For 14 crystals of space group R3m, the band gap and effective hole mass were calculated in VASP with TPSS. The results are tabulated here. All structures had been relaxed with PBEsol prior to the calculations.

| crystal | band gap (eV) | hole mass (mₑ) |
|---|---|---|
| Mg4Te3Se | 2.2 | 0.49 |
| VTl3SeS3 | 1.6 | 0.82 |
| Sr3VMnO8 | 1.5 | 3.50 |
| VTl3Se3S | 1.5 | 0.73 |
| Al3In2P5 | 1.2 | 0.33 |
| MgZn2In2O6 | 1.0 | 1.27 |
| Al2SbAs | 0.8 | 0.25 |
| Si3Sn2C5 | 0.6 | 0.51 |
| Cd4Te3Se | 0.6 | 0.18 |
| Cd5Te4S | 0.6 | 0.19 |
| Si6Ge | 0.6 | 0.22 |
| InBSbP | 0.5 | 0.16 |
| Al7SbAs5P | 0.4 | 0.30 |
| Mg3Hg2SeS4 | 0.4 | 0.25 |

Where the band gap is larger, the effective hole mass is usually larger too. One case against the trend: for Mg4Te3Se the band gap is 2.2 eV and the effective hole mass is 0.49 mₑ, for MgZn2In2O6 the band gap is 1.0 eV and the effective hole mass is 1.27 mₑ. The larger band gap here comes with the smaller effective hole mass.

Cd4Te3Se and Al7SbAs5P also go against the tendency. The band gap of Cd4Te3Se is larger (0.6 eV vs. 0.4 eV), but its effective hole mass (0.18 mₑ) is smaller than that of Al7SbAs5P (0.30 mₑ). Of all entries, Sr3VMnO8 shows the largest effective hole mass (3.50 mₑ) and InBSbP the smallest effective hole mass (0.16 mₑ). Mean effective hole mass: 1.68 mₑ for the 3 crystals that contain vanadium, 0.38 mₑ for the rest.